### Results for crystals of two elements: minimum direct gap, maximum zone-centre phonon frequency without LO shift and mean nearest-neighbour distance

Listed below are 8 crystals of two elements with their minimum direct gap, maximum zone-centre phonon frequency without LO shift and mean nearest-neighbour distance. All values were calculated with PBEsol+U in the unnamed code.

```
crystal,minimum direct gap (eV),"max. phonon at Γ, no LO shift (cm⁻¹)",mean nearest-neighbour distance (Å)
ZnTe (zinc blende),1.3,182.0,2.632
SnO2 (rutile),0.9,733.0,2.066
TiO2 (P4_2/mnm),2.3,792.4,1.955
TiO2 (rutile),2.3,792.4,1.955
GeO2 (P4_2/mnm),1.6,817.0,1.884
GeO2 (rutile),1.6,817.0,1.884
SiO2 (rutile),5.4,924.5,1.765
SiO2 (P4_2/mnm),5.4,924.6,1.766
```

Of all crystals listed, ZnTe has the largest mean nearest-neighbour distance, at 2.632 Å, and SiO2 (rutile) the smallest, at 1.765 Å. The mean nearest-neighbour distance and the maximum zone-centre phonon frequency without LO shift broadly run in opposite directions: the crystals with a larger mean nearest-neighbour distance mostly have a lower maximum zone-centre phonon frequency without LO shift.

An exception is seen with SiO2 (P4_2/mnm) and SiO2 (rutile): SiO2 (P4_2/mnm) has the larger mean nearest-neighbour distance (1.766 Å against 1.765 Å), yet its maximum zone-centre phonon frequency without LO shift (924.6 cm⁻¹) is higher than that of SiO2 (rutile) (924.5 cm⁻¹). When one element is exchanged for heavier members of the same group, as in SiO2 (rutile) 1.765 Å, GeO2 (rutile) 1.884 Å, SnO2 2.066 Å, the mean nearest-neighbour distance rises at each step.